Results for crystals of space group Pm that contain phosphorus: formation energy and density of states near the Fermi level

Listed are 8 crystals of space group Pm that contain phosphorus with their formation energy and density of states near the Fermi level, as calculated in Quantum ESPRESSO with PBE. Mean atomic masses were taken from the formulas and were not a result of the calculations.

| crystal | formation energy (eV/atom) | DOS within 0.2 eV of the Fermi level (states/eV per atom) | mean atomic mass (u) |
|---|---|---|---|
| Ga3InSb2P2 | -0.16 | 0.05 | 78.68 |
| AlGa2AuP4 | -0.25 | 0.32 | 60.91 |
| Ta2NbMoP4 | -0.79 | 0.33 | 84.33 |
| Ta2VMoP4 | -0.76 | 0.39 | 79.09 |
| AlGa2BiP4 | -0.20 | 0.09 | 62.41 |
| TiAlGa2P4 | -0.43 | 0.42 | 42.27 |
| InB3Sb2P2 | 0.16 | 0.29 | 56.59 |
| Ta2WMoP4 | -0.66 | 0.47 | 95.70 |

In most pairs of crystals, the one with the higher density of states near the Fermi level had the lower formation energy. Against this tendency, TiAlGa2P4 had a higher density of states near the Fermi level than Ta2NbMoP4 (0.42 states/eV per atom and 0.33 states/eV per atom) but a higher formation energy (-0.43 eV/atom and -0.79 eV/atom). Of the crystals listed, 3 contain molybdenum. Their mean density of states near the Fermi level was 0.40 states/eV per atom, that of the others 0.23 states/eV per atom.

Calculations of this kind do not show whether all of these crystals can be made, and some of them exist only on paper.